### Calculated lattice parameter a and band gap of crystals of space group I4_1md that contain oxygen

The table below lists the lattice parameter a and band gap of 18 crystals of space group I4_1md that contain oxygen. All values were calculated with r2SCAN in the unnamed plane-wave code.

```
crystal  a (Å)  band gap (eV)
Ti4CO    7.035            0.0
HfPbO4   6.917            1.2
ZrTiO4   6.696            2.7
WSnO4    6.656            0.0
MoSnO4   6.639            0.0
NbVO4    6.625            0.4
TiSnO4   6.617            2.2
TaCrO4   6.581            2.0
InIrO4   6.566            0.0
HfGeO4   6.550            2.7
IrWO4    6.472            0.0
HfSiO4   6.396            4.0
SnSiO4   6.367            3.3
IrRuO4   6.338            0.0
GaIrO4   6.334            0.0
AlIrO4   6.255            0.0
WSiO4    6.111            0.8
SiGeO4   6.081            4.0
```

Among these crystals, SiGeO4 had the smallest lattice parameter a (6.081 Å) and Ti4CO the largest (7.035 Å). Ordering the crystals by band gap did not bring their lattice parameter a into any evident pattern.